Calculated ionisation energy and mean nearest-neighbour distance for sheets that contain zinc

We calculated the ionisation energy and mean nearest-neighbour distance of 9 sheets that contain zinc with LDA, using CP2K, and the results are collected in the table.

```
crystal             form  ionisation energy (eV)  mean nearest-neighbour distance (Å)
ZnCl2       single layer                   7.826                                2.422
MgZnCl4     single layer                   8.135                                2.440
Mg2ZnCl6        2 layers                   8.198                                2.444
ZnCdCl4     single layer                   7.951                                2.465
ZnHgCl4     single layer                   7.449                                2.468
ZnCdBr2Cl2      2 layers                   7.348                                2.521
ZnCdBr4     single layer                   7.264                                2.622
ZnHgBr4     single layer                   6.880                                2.625
ZnHgI4      single layer                   6.061                                2.842
```

Of all the crystals listed, Mg2ZnCl6 has the highest ionisation energy (8.198 eV) and ZnHgI4 the lowest (6.061 eV). As a rule, though not a strict one, the crystals with a larger mean nearest-neighbour distance are those with a lower ionisation energy. The tendency does not always hold. For Mg2ZnCl6 the mean nearest-neighbour distance is 2.444 Å, for ZnCl2 it is 2.422 Å. The ionisation energy of Mg2ZnCl6 is 8.198 eV, which is higher than the 7.826 eV of ZnCl2. The 6 crystals that contain chlorine have a mean ionisation energy of 7.818 eV, the others one of 6.735 eV.